Calculated band gaps of crystals that contain oxygen

The following table contains the band gaps of 7 crystals that contain oxygen. None of the values are measured. They were obtained from calculations with LAK in VASP 6.6.1. The atomic positions and cell shapes were optimized in advance with another method, r2SCAN. While the other quantities were calculated, the mean atomic mass is obtained simply from the formula.

| crystal | structure | mean atomic mass (u) | band gap (eV) |
|---|---|---|---|
| Sr2HfSnO6 | C2/m | 57 | 5.232 |
| HfO2 | Pca2_1 | 70 | 5.083 |
| Sr3Cd2O5 | Immm | 57 | 0.430 |
| KGaSO | Pmm2 | 39 | 0.282 |
| Na2TiMoO6 | P4/mmm | 29 | 0.000 |
| NaCaNbBiO6 | F-43m | 46 | 0.000 |
| ZrHf2NbO8 | Cmmm | 56 | 0.000 |

Crystals with a larger band gap tend to have a higher mean atomic mass as well, although the relation is not strict. A case that does not fit is that of KGaSO and ZrHf2NbO8. The band gap is 0.282 eV for KGaSO and 0.000 eV for ZrHf2NbO8, and the mean atomic mass is 39 u and 56 u, so the crystal with the larger band gap here has the lower mean atomic mass.